### Gap between filled and empty levels and defect formation energy of point defects in crystals that contain iodine

In this section we compare 6 point defects in crystals that contain iodine. With rev-vdW-DF2 in VASP, we calculate their gap between filled and empty levels and defect formation energy, which the table lists.

```
crystal  crystal structure                                     defect  gap between filled and empty levels (eV)  defect formation energy (eV)
Mg3ICl5               P31m          Cu interstitial, cell of 28 atoms                                     0.181                          3.49
MoAsI               P6_3mc         I-on-Mo antisite, cell of 24 atoms                                     0.000                          2.14
SbSI                  Pnma         Sb-on-S antisite, cell of 24 atoms                                     0.000                          1.78
BiSI                  Pnma           S interstitial, cell of 25 atoms                                     1.080                          1.19
BiI                   C2/m  I vacancy (site 2 of 2), cell of 23 atoms                                     0.000                          1.10
NiIBr                  R3m         I-on-Br antisite, cell of 24 atoms                                     0.105                          0.26
```

The defect formation energy does not follow the gap between filled and empty levels in any clear way here. The defect formation energy ranges from 0.26 eV for the I-on-Br antisite in NiIBr up to 3.49 eV for the Cu interstitial in Mg3ICl5.

Each defect is neutral, and its energy refers to exchange of atoms with the pure elements.